Calculations with Quantum ESPRESSO at the PBEsol level yielded the maximum zone-centre phonon frequency without LO shift and density reported below for 14 crystals of space group P4/mmm. Unlike the other columns, the mean atomic mass was obtained from the formula rather than from the calculations.

| crystal | max. phonon at Γ, no LO shift (cm⁻¹) | mean atomic mass (u) | density (g/cm³) |
|---|---|---|---|
| ScTaPb2O6 | 763.7 | 73.63 | 9.214 |
| RbTlH2 | 707.1 | 72.97 | 6.226 |
| MgNbC2 | 591.9 | 35.31 | 5.278 |
| HfTiN2 | 578.5 | 63.59 | 10.096 |
| CoPtSi2 | 393.2 | 77.55 | 10.543 |
| NbAlCo2 | 352.9 | 59.44 | 7.953 |
| K2PdCl4 | 335.9 | 46.63 | 2.739 |
| Ti2AlRu | 319.7 | 55.95 | 6.284 |
| Fe2CoNi | 318.8 | 57.33 | 8.655 |
| Al4CuRu | 315.8 | 45.42 | 4.653 |
| TiAl | 312.2 | 37.42 | 3.945 |
| NbNi2Rh | 250.8 | 78.30 | 10.218 |
| SrCaPBr | 211.0 | 59.64 | 3.613 |
| NbRu | 156.9 | 96.99 | 10.397 |

In this set of crystals, knowing the maximum zone-centre phonon frequency without LO shift gives little indication of the density.